The table lists the lattice parameter a and formation energy of 7 crystals of space group Fm-3m that contain iridium, calculated with PBE in Quantum ESPRESSO.

| crystal | a (Å) | formation energy (eV/atom) |
|---|---|---|
| NbVIr6 | 7.7555 | -0.53 |
| Mn6FeIrN2 | 7.4794 | -0.14 |
| In6IrGe2O8 | 10.2458 | -1.24 |
| Mn6CoIrN2 | 7.5153 | -0.13 |
| In6IrSn2O8 | 10.4038 | -1.21 |
| In6IrSi2O8 | 10.1446 | -1.57 |
| Mn6NiIrN2 | 7.7244 | -0.16 |

On the whole, the lattice parameter a and the formation energy move in opposite directions: where the lattice parameter a is larger, the formation energy is mostly lower. The trend does not hold for In6IrSn2O8 and In6IrSi2O8. Although In6IrSn2O8 has the larger lattice parameter a, 10.4038 Å compared with 10.1446 Å, its formation energy of -1.21 eV/atom is higher than that of In6IrSi2O8, -1.57 eV/atom. A mean lattice parameter a of 10.2647 Å is found for the 3 crystals that contain indium, against 7.6186 Å for the remaining ones.